Below are formation energy and band gap for 6 crystals of space group P321. These are calculated values, obtained with PBEsol in GPAW 26.7.0. Unlike the other columns, the mean atomic mass follows directly from the formula.

\begin{tabular}{lrrr}
\hline
crystal & mean atomic mass (u) & formation energy (eV/atom) & band gap (eV) \\
\hline
LiCu2H6 & 15.56 & 0.130 & 0.000 \\
LiIn2H6 & 26.96 & 0.157 & 0.000 \\
LiAg2H6 & 25.41 & 0.211 & 0.000 \\
SiGeO4 & 27.45 & -2.168 & 3.600 \\
TiSiO4 & 23.32 & -2.857 & 3.612 \\
HfSiO4 & 45.10 & -2.920 & 4.571 \\
\hline
\end{tabular}

Mean band gap: 3.928 eV for the 3 crystals that contain oxygen, 0.000 eV for the rest. A higher formation energy tends to go with a smaller band gap. This is a tendency, not a strict rule.